### Fermi velocities of crystals that contain silver

For 10 crystals that contain silver, the Fermi velocities were obtained from PBE calculations in GPAW and are collected in the following table. Prior to these calculations, all structures were relaxed at the PBEsol level. Unlike the other columns, the mean atomic mass is determined by the composition alone and was not calculated.

\begin{tabular}{lrr}
\hline
crystal & mean Fermi velocity (×10⁵ m/s) & mean atomic mass (u) \\
\hline
NiAgPI (R3m) & 3.328 & 81.1 \\
AgInTe2 (R3m) & 6.143 & 119.5 \\
BaAg2Pb (R-3m) & 6.685 & 140.1 \\
NiAgPBr (R3m) & 2.706 & 69.4 \\
AgAu2Ge (P-6m2) & 8.354 & 143.6 \\
AgAu2Pt (F-43m) & 9.203 & 174.2 \\
AgAu2Bi (P-6m2) & 8.612 & 177.7 \\
Zr2Ag (I4/mmm) & 4.092 & 96.8 \\
Nb2CuAg (P4mm) & 3.506 & 89.3 \\
Ag2Bi (R-3m) & 10.799 & 141.6 \\
\hline
\end{tabular}

- Crystals with a higher mean atomic mass tend to have a higher Fermi velocity as well.
- Contrary to this tendency, AgAu2Bi has a higher mean atomic mass than Ag2Bi (177.7 u against 141.6 u), while its Fermi velocity is lower (8.612 ×10⁵ m/s against 10.799 ×10⁵ m/s).
- Averaged over the 3 crystals that contain gold, the Fermi velocity is 8.723 ×10⁵ m/s. For the rest of the table, the average is 5.323 ×10⁵ m/s.
- Among the crystals considered, Ag2Bi has the highest Fermi velocity, at 10.799 ×10⁵ m/s, while the lowest Fermi velocity, 2.706 ×10⁵ m/s, is obtained for NiAgPBr.
- For BaAg2Pb and Ag2Bi, the mean atomic mass is practically identical, at 140.1 u and 141.6 u, whereas the Fermi velocity differs markedly, at 6.685 ×10⁵ m/s and 10.799 ×10⁵ m/s.